I ran HSE06+D3 calculations in VASP for 8 crystals of space group P6_3/mmc, and the table below gives the lattice parameter c and volume per atom that came out of them.

```
crystal,c (Å),volume per atom (Å³)
InSe,17.208,30.209
AlS,16.190,22.053
GaSe,16.375,25.030
MoS2,12.436,17.637
WSe2,13.128,20.218
GaS,15.802,21.970
WS2,12.582,17.946
InS,16.540,26.848
```

The order by lattice parameter c and the order by volume per atom are identical for every crystal in the table.